## Properties of crystals that contain tin: Poisson's ratio, bulk modulus, Young's modulus and transverse speed of sound

Using the unnamed code, the Poisson's ratio, bulk modulus, Young's modulus and transverse speed of sound of 11 crystals that contain tin were calculated with PBEsol. The results are tabulated below.

```json
[
  {"crystal": "CdCu2SnSe3S (Cm)", "Poisson's ratio": 0.346, "bulk modulus (GPa)": 65.45, "Young's modulus (GPa)": 60, "transverse speed of sound (km/s)": 1.994},
  {"crystal": "Cu2AuSn (Amm2)", "Poisson's ratio": 0.408, "bulk modulus (GPa)": 120.03, "Young's modulus (GPa)": 66, "transverse speed of sound (km/s)": 1.414},
  {"crystal": "GeSn2Se2S (P3m1)", "Poisson's ratio": 0.262, "bulk modulus (GPa)": 48.57, "Young's modulus (GPa)": 69, "transverse speed of sound (km/s)": 2.179},
  {"crystal": "SiSn (Pmm2)", "Poisson's ratio": 0.285, "bulk modulus (GPa)": 59.97, "Young's modulus (GPa)": 77, "transverse speed of sound (km/s)": 2.568},
  {"crystal": "SiGe2Sn (Pmm2)", "Poisson's ratio": 0.238, "bulk modulus (GPa)": 63.43, "Young's modulus (GPa)": 100, "transverse speed of sound (km/s)": 2.871},
  {"crystal": "Si5Sn (P3m1)", "Poisson's ratio": 0.256, "bulk modulus (GPa)": 78.91, "Young's modulus (GPa)": 115, "transverse speed of sound (km/s)": 3.769},
  {"crystal": "Si2SnC (P31m)", "Poisson's ratio": 0.241, "bulk modulus (GPa)": 110.68, "Young's modulus (GPa)": 172, "transverse speed of sound (km/s)": 3.917},
  {"crystal": "Ge2SnN4 (Cc)", "Poisson's ratio": 0.286, "bulk modulus (GPa)": 137.46, "Young's modulus (GPa)": 177, "transverse speed of sound (km/s)": 3.353},
  {"crystal": "IrSnSe (P2_1/c)", "Poisson's ratio": 0.260, "bulk modulus (GPa)": 134.87, "Young's modulus (GPa)": 194, "transverse speed of sound (km/s)": 2.671},
  {"crystal": "KLaSn2O6 (P4/mmm)", "Poisson's ratio": 0.264, "bulk modulus (GPa)": 157.24, "Young's modulus (GPa)": 222, "transverse speed of sound (km/s)": 3.720},
  {"crystal": "W3SnO8 (Immm)", "Poisson's ratio": 0.327, "bulk modulus (GPa)": 236.53, "Young's modulus (GPa)": 245, "transverse speed of sound (km/s)": 3.098}
]
```

Crystals with a higher bulk modulus mostly have a higher Young's modulus as well. An exception is seen for Cu2AuSn and SiGe2Sn: Cu2AuSn has the higher bulk modulus of the two (120.03 GPa against 63.43 GPa), yet its Young's modulus is lower (66 GPa against 100 GPa). The mean bulk modulus is 78.25 GPa for the 4 crystals that contain silicon and 128.59 GPa for all others. The bulk modulus is highest for W3SnO8 and lowest for GeSn2Se2S, with values of 236.53 GPa and 48.57 GPa respectively.